## Table: formation energy and volume per atom of crystals that contain germanium

For 14 crystals that contain germanium, we calculated the formation energy and volume per atom with PBE, using VASP. The results are collected in the following table.

| crystal | structure | formation energy (eV/atom) | volume per atom (Å³) |
|---|---|---|---|
| Co4GeP8 | I4_1/a | -0.20 | 14.59 |
| ScGeSbTe4 | Cccm | -0.38 | 31.09 |
| ScTaGe3Pb | C2 | -0.10 | 19.23 |
| SiGePb2C4 | P3m1 | 0.95 | 14.88 |
| CoNiSiGe | P2_1/m | -0.39 | 12.80 |
| Ti3GeAs4O2 | P1 | -0.92 | 23.45 |
| CrFe2GeC | Cmcm | 0.01 | 10.77 |
| SiGeO4 | P3 | -2.19 | 17.13 |
| Zr2SiGeO8 | Cmm2 | -2.64 | 10.91 |
| Rh6SiGe | P4/mmm | -0.27 | 13.91 |
| Ge6SnPb5 | P-4m2 | 0.22 | 32.91 |
| TiSiGe | Fdd2 | -0.46 | 15.15 |
| MgGeN2 | P2_1/c | -0.52 | 12.71 |
| SiGeO4 | F222 | -2.18 | 15.35 |

Knowing the formation energy of a crystal here does not tell you much about its volume per atom. Averaged over the 7 crystals that contain silicon, the volume per atom is 14.30 Å³. For the remaining crystals the mean is 20.68 Å³.

Keep in mind that volumes from PBE tend to be slightly larger than measured ones, which makes the densities slightly too low.